## Distance to the site's neighbours and change in volume per atom of point defects in crystals that contain bismuth

The following table contains distance to the site's neighbours and change in volume per atom for 16 point defects in crystals that contain bismuth. The values were calculated with CP2K 2026.2 at the PBE level.

| crystal | crystal structure | defect | mean distance to neighbours (Å) | change in volume (%) |
|---|---|---|---|---|
| YBiO4 | I4_1/amd | Pb-doped, cell of 24 atoms | 2.4194 | 0.952 |
| Y2BiO2 | I4/mmm | 10% S | 2.5121 | 4.082 |
| La4BiSb3 | Pm-3m | S-doped, cell of 32 atoms | 3.1575 | -2.155 |
| Sr4Sn2BiSbP4 | I4mm | Ba-doped, cell of 24 atoms | 3.2764 | 1.545 |
| RuBiO3 | R3c | Cd-doped, cell of 30 atoms | 2.5314 | -0.557 |
| YPtBi | R3m | 25% Zn, −1.5% biaxial strain in the (111) plane | 2.9466 | 2.982 |
| PtBi2 | P31m | 5.56% Pb | 2.8289 | -0.188 |
| GaInBi2O6 | R3 | Cd-doped, cell of 30 atoms | 2.2205 | -2.058 |
| NbSi2BiO8 | I-4m2 | B-doped, cell of 36 atoms | 1.7184 | -0.072 |
| Bi2SeO2 | I4/mmm | Sb-doped, cell of 25 atoms | 3.6463 | 2.483 |
| AlInBiAs | R3m | 25% Se | 2.7419 | -1.670 |
| Bi | R-3m | 3.12% Pb | 3.1269 | 0.202 |
| LuBi | rock salt | 25% Hf | 3.0853 | -3.564 |
| VBi2AsO8 | I-4 | Si-doped, cell of 24 atoms | 2.3735 | 1.600 |
| NbZn2BiN4 | Pm | Pb-doped, −0.75% biaxial strain in the (010) plane, cell of 32 atoms | 2.4457 | -0.294 |
| CsBi2 | cubic Laves | Cd-doped, cell of 24 atoms | 3.4932 | -0.307 |

No systematic connection is found between the distance to the site's neighbours and the change in volume per atom of the crystals listed.